Computed band gap and energy above the bulk for sheets that contain lead

Each of the 10 sheets that contain lead in the table was calculated with PBE+D3(BJ) using VASP 6.6.1, and the columns give their band gap and energy above the bulk.

\begin{tabular}{lrrr}
\hline
crystal & form & band gap (eV) & energy above the bulk (J/m²) \\
\hline
TaPbPCl & single layer & 0.00 & 0.362 \\
SrPbI2Br2 & single layer & 2.85 & 0.160 \\
ZrPbPBr & single layer & 0.00 & 0.423 \\
SnPb3I8 & single layer & 2.23 & 0.194 \\
SnPbI4 & 2 layers & 2.11 & 0.205 \\
GePbAs2 & single layer & 0.65 & 0.639 \\
PbI2 & 2 layers & 2.45 & 0.202 \\
SnPbI6 & single layer & 0.79 & 0.223 \\
CdPbTe2 & 3 layers & 0.74 & 0.342 \\
TiPbCl6 & single layer & 2.01 & 0.194 \\
\hline
\end{tabular}

The mean band gap is 2.09 eV for the 5 crystals that contain iodine and 0.68 eV for all other crystals in the table. The band gap and the energy above the bulk run roughly against each other: a larger band gap usually comes with a lower energy above the bulk. An exception is found in GePbAs2 and TaPbPCl, where the crystal with the larger band gap, GePbAs2 (0.65 eV against 0.00 eV), has the higher energy above the bulk, 0.639 J/m² against 0.362 J/m².